## Density, mean nearest-neighbour distance, formation energy and band gap for a set of crystals that contain aluminium

Below are 9 crystals that contain aluminium with their density, mean nearest-neighbour distance, formation energy and band gap, all computed with r2SCAN using VASP 6.6.1.

```json
[
  {"crystal": "AlIn3Ag4Te8 (C2)", "density (g/cm³)": 5.70, "mean nearest-neighbour distance (Å)": 2.75, "formation energy (eV/atom)": -0.39, "band gap (eV)": 0.77},
  {"crystal": "AlInAs2 (Pmn2_1)", "density (g/cm³)": 4.75, "mean nearest-neighbour distance (Å)": 2.49, "formation energy (eV/atom)": -0.50, "band gap (eV)": 1.13},
  {"crystal": "Al6SbAs2P3 (Pm)", "density (g/cm³)": 3.22, "mean nearest-neighbour distance (Å)": 2.41, "formation energy (eV/atom)": -0.59, "band gap (eV)": 0.93},
  {"crystal": "Hf3Ta3Al2C4 (P3m1)", "density (g/cm³)": 11.51, "mean nearest-neighbour distance (Å)": 2.33, "formation energy (eV/atom)": -0.80, "band gap (eV)": 0.00},
  {"crystal": "Be2AlNi3 (P-3m1)", "density (g/cm³)": 6.23, "mean nearest-neighbour distance (Å)": 2.28, "formation energy (eV/atom)": -0.48, "band gap (eV)": 0.00},
  {"crystal": "AlGa2As2N (Cm)", "density (g/cm³)": 5.01, "mean nearest-neighbour distance (Å)": 2.11, "formation energy (eV/atom)": -0.47, "band gap (eV)": 0.00},
  {"crystal": "La3Al2FeO9 (Cmmm)", "density (g/cm³)": 6.61, "mean nearest-neighbour distance (Å)": 2.04, "formation energy (eV/atom)": -3.36, "band gap (eV)": 0.40},
  {"crystal": "Sc2AlGaN4 (P3m1)", "density (g/cm³)": 3.98, "mean nearest-neighbour distance (Å)": 1.98, "formation energy (eV/atom)": -1.47, "band gap (eV)": 3.14},
  {"crystal": "ZnAl2GeN4 (Pm)", "density (g/cm³)": 4.71, "mean nearest-neighbour distance (Å)": 1.87, "formation energy (eV/atom)": -0.98, "band gap (eV)": 2.00}
]
```

The highest density belongs to Hf3Ta3Al2C4, at 11.51 g/cm³, and the lowest density to Al6SbAs2P3, at 3.22 g/cm³. A higher density generally goes with a smaller band gap here, though not in every case. Not every pair fits. Although the density of La3Al2FeO9 is higher than that of AlGa2As2N (6.61 g/cm³, 5.01 g/cm³), its band gap, 0.40 eV, is larger than the 0.00 eV of AlGa2As2N.